The mean nearest-neighbour distance, formation energy and density of crystals of space group C2/m, as calculated

Listed below are 10 crystals of space group C2/m with their mean nearest-neighbour distance, formation energy and density. All values were calculated with r2SCAN in VASP.

| crystal | mean nearest-neighbour distance (Å) | formation energy (eV/atom) | density (g/cm³) |
|---|---|---|---|
| Cd3Te2Se | 2.92 | −0.46 | 7.023 |
| YScInN3 | 2.29 | −1.36 | 6.204 |
| YScGaN3 | 2.11 | −1.38 | 5.636 |
| ScGaN2 | 2.14 | −1.16 | 5.627 |
| Ca4RhIrO8 | 2.08 | −2.26 | 5.496 |
| MgZn2CdSi2O8 | 1.80 | −2.32 | 5.262 |
| Y2AlN3 | 2.17 | −1.53 | 5.253 |
| YScAlN3 | 2.10 | −1.71 | 4.812 |
| V3MoS8 | 2.33 | −0.83 | 4.197 |
| SrZrAl8 | 2.74 | −0.15 | 3.257 |

The formation energy and the mean nearest-neighbour distance broadly rise together: the crystals with a higher formation energy mostly have a larger mean nearest-neighbour distance. An exception is seen with YScGaN3 and Y2AlN3: YScGaN3 has the higher formation energy (−1.38 eV/atom against −1.53 eV/atom), yet its mean nearest-neighbour distance (2.11 Å) is smaller than that of Y2AlN3 (2.17 Å). Of all crystals listed, SrZrAl8 has the highest formation energy, at −0.15 eV/atom, and MgZn2CdSi2O8 the lowest, at −2.32 eV/atom.